**Log entry: maximum shift of a host atom, gap between filled and empty levels and maximum atomic spin moment of point defects in crystals that contain oxygen**

Here are maximum shift of a host atom, gap between filled and empty levels and maximum atomic spin moment for 12 point defects in crystals that contain oxygen. All values come from r2SCAN+D3(BJ)-ATM calculations run in the unnamed code.

```json
[
  {"crystal": "Ca2VO3", "crystal structure": "C2/m", "defect": "O vacancy (next to 3 Ca and 3 V), cell of 47 atoms", "max. shift of a host atom (Å)": 0.059, "gap between filled and empty levels (eV)": 1.44, "max. spin moment of an atom (μB)": 2.316},
  {"crystal": "VClO", "crystal structure": "Pmmn", "defect": "Cl vacancy, +1.5% biaxial strain in the (001) plane, cell of 23 atoms", "max. shift of a host atom (Å)": 0.280, "gap between filled and empty levels (eV)": 0.00, "max. spin moment of an atom (μB)": 1.753},
  {"crystal": "LiRuBi2O6", "crystal structure": "P2_1/c", "defect": "Bi-on-Li antisite, cell of 40 atoms", "max. shift of a host atom (Å)": 0.235, "gap between filled and empty levels (eV)": 0.00, "max. spin moment of an atom (μB)": 1.612},
  {"crystal": "SnSiO4", "crystal structure": "C222_1", "defect": "Si vacancy, cell of 23 atoms", "max. shift of a host atom (Å)": 0.963, "gap between filled and empty levels (eV)": 1.21, "max. spin moment of an atom (μB)": 1.112},
  {"crystal": "Al2Ga2SnO8", "crystal structure": "C2/m", "defect": "Ga vacancy, cell of 38 atoms", "max. shift of a host atom (Å)": 0.306, "gap between filled and empty levels (eV)": 0.10, "max. spin moment of an atom (μB)": 0.809},
  {"crystal": "Zr2HfTiO8", "crystal structure": "I-4", "defect": "Ti vacancy, cell of 47 atoms", "max. shift of a host atom (Å)": 0.166, "gap between filled and empty levels (eV)": 0.82, "max. spin moment of an atom (μB)": 0.755},
  {"crystal": "Sc2AlInO6", "crystal structure": "R3", "defect": "In vacancy, cell of 39 atoms", "max. shift of a host atom (Å)": 0.322, "gap between filled and empty levels (eV)": 0.80, "max. spin moment of an atom (μB)": 0.571},
  {"crystal": "ScInCdO4", "crystal structure": "R3m", "defect": "Cd vacancy, cell of 48 atoms", "max. shift of a host atom (Å)": 0.111, "gap between filled and empty levels (eV)": 0.16, "max. spin moment of an atom (μB)": 0.501},
  {"crystal": "ThHf2O6", "crystal structure": "P-31m", "defect": "Hf interstitial, cell of 28 atoms", "max. shift of a host atom (Å)": 0.283, "gap between filled and empty levels (eV)": 0.45, "max. spin moment of an atom (μB)": 0.351},
  {"crystal": "InHO2", "crystal structure": "Pmn2_1", "defect": "F interstitial, cell of 33 atoms", "max. shift of a host atom (Å)": 0.492, "gap between filled and empty levels (eV)": 0.83, "max. spin moment of an atom (μB)": 0.309},
  {"crystal": "Ba2CuO2F", "crystal structure": "R-3m", "defect": "Ba vacancy, cell of 41 atoms", "max. shift of a host atom (Å)": 0.361, "gap between filled and empty levels (eV)": 0.00, "max. spin moment of an atom (μB)": 0.263},
  {"crystal": "Zn3TeO6", "crystal structure": "R3", "defect": "Zn vacancy (site 3 of 3), cell of 39 atoms", "max. shift of a host atom (Å)": 0.154, "gap between filled and empty levels (eV)": 0.00, "max. spin moment of an atom (μB)": 0.146}
]
```

The Si vacancy in SnSiO4 comes out with the largest maximum shift of a host atom, 0.963 Å. The smallest maximum shift of a host atom belongs to the O vacancy in Ca2VO3, at 0.059 Å. Maximum shift of a host atom and maximum atomic spin moment look unrelated in this set, at least as far as we can tell from the table.